Calculated values of change in volume per atom, distance to the site's neighbours and gap between filled and empty levels follow for 6 point defects in crystals that contain oxygen. Method: r2SCAN+rVV10+SOC. Program: unnamed code.

```
crystal  crystal structure                      defect  change in volume (%)  mean distance to neighbours (Å)  gap between filled and empty levels (eV)
PbO2                  Pa-3                      25% Ge                 −9.03                           1.9246                                      0.03
PbO                 P6_3mc  Sb-doped, cell of 32 atoms                 −1.23                           2.0704                                      0.00
TiO2              I4_1/amd                    5.56% Pd                  0.25                           1.9770                                      1.97
NbAlO4                C2/m                      25% Ga                  1.46                           1.9664                                      4.02
GaAgO2                R-3m  Pb-doped, cell of 52 atoms                  3.01                           2.1950                                      0.00
ZnO            zinc blende                    6.25% Pb                  3.56                           2.3080                                      1.57
```

The distance to the site's neighbours of ZnO with 6.25% Pb is the largest in the set (2.3080 Å). The distance to the site's neighbours of PbO2 with 25% Ge is the smallest (1.9246 Å). Sorting by change in volume per atom roughly sorts by distance to the site's neighbours too. A larger change in volume per atom mostly means a larger distance to the site's neighbours. NbAlO4 with 25% Ga and Sb-doped PbO do not fit. With 1.46 % against −1.23 %, NbAlO4 with 25% Ga has the larger change in volume per atom. Its distance to the site's neighbours, 1.9664 Å, is nonetheless smaller than that of Sb-doped PbO, 2.0704 Å.